Here we collect the elastic constant C11 and density of 16 crystals that contain silicon. The values come from calculations with MACE-MPA-0, run in MACE 0.3.16. The formula alone gives the mean atomic mass. No calculation is needed for it.

```json
[
  {"crystal": "Mg4SiGeO8", "structure": "F-43m", "C11 (GPa)": 271.86, "density (g/cm³)": 3.8, "mean atomic mass (u)": 23},
  {"crystal": "Si3SnO8", "structure": "P-4", "C11 (GPa)": 69.57, "density (g/cm³)": 2.7, "mean atomic mass (u)": 28},
  {"crystal": "ZnSiO3", "structure": "R3c", "C11 (GPa)": 451.50, "density (g/cm³)": 5.4, "mean atomic mass (u)": 28},
  {"crystal": "SnSiO4", "structure": "P-3m1", "C11 (GPa)": 114.89, "density (g/cm³)": 2.6, "mean atomic mass (u)": 35},
  {"crystal": "VCo2Si6", "structure": "P-3m1", "C11 (GPa)": 229.74, "density (g/cm³)": 4.5, "mean atomic mass (u)": 37},
  {"crystal": "SiGeS4", "structure": "I-4", "C11 (GPa)": 44.14, "density (g/cm³)": 2.6, "mean atomic mass (u)": 38},
  {"crystal": "Ni2Si", "structure": "antifluorite", "C11 (GPa)": 216.88, "density (g/cm³)": 6.4, "mean atomic mass (u)": 48},
  {"crystal": "Ba2HfSi2O8", "structure": "P4bm", "C11 (GPa)": 188.45, "density (g/cm³)": 5.2, "mean atomic mass (u)": 49},
  {"crystal": "CoMoSi2", "structure": "P4/mmm", "C11 (GPa)": 156.09, "density (g/cm³)": 7.2, "mean atomic mass (u)": 53},
  {"crystal": "Ni3RuSi3Ge", "structure": "R3", "C11 (GPa)": 265.78, "density (g/cm³)": 7.4, "mean atomic mass (u)": 54},
  {"crystal": "Co6PdPtSi8", "structure": "R3", "C11 (GPa)": 340.25, "density (g/cm³)": 7.9, "mean atomic mass (u)": 55},
  {"crystal": "Mg4SiPb", "structure": "R3m", "C11 (GPa)": 58.76, "density (g/cm³)": 3.8, "mean atomic mass (u)": 55},
  {"crystal": "CdSiSeC", "structure": "P3m1", "C11 (GPa)": 46.23, "density (g/cm³)": 4.8, "mean atomic mass (u)": 58},
  {"crystal": "Sr3SiS", "structure": "P3m1", "C11 (GPa)": 33.25, "density (g/cm³)": 3.0, "mean atomic mass (u)": 65},
  {"crystal": "VPtSi", "structure": "half-Heusler", "C11 (GPa)": 219.97, "density (g/cm³)": 9.4, "mean atomic mass (u)": 91},
  {"crystal": "Ir4SiGe", "structure": "P-6m2", "C11 (GPa)": 351.79, "density (g/cm³)": 16.9, "mean atomic mass (u)": 145}
]
```

The elastic constant C11 is highest for ZnSiO3, at 451.50 GPa. It is lowest for Sr3SiS, at 33.25 GPa. The density tends to follow the elastic constant C11. When the elastic constant C11 is higher, the density is mostly higher. Mg4SiGeO8 and CoMoSi2 break the pattern. The elastic constant C11 is 271.86 GPa for Mg4SiGeO8 and 156.09 GPa for CoMoSi2. The density is 3.8 g/cm³ for Mg4SiGeO8 and 7.2 g/cm³ for CoMoSi2, so that of Mg4SiGeO8 is lower.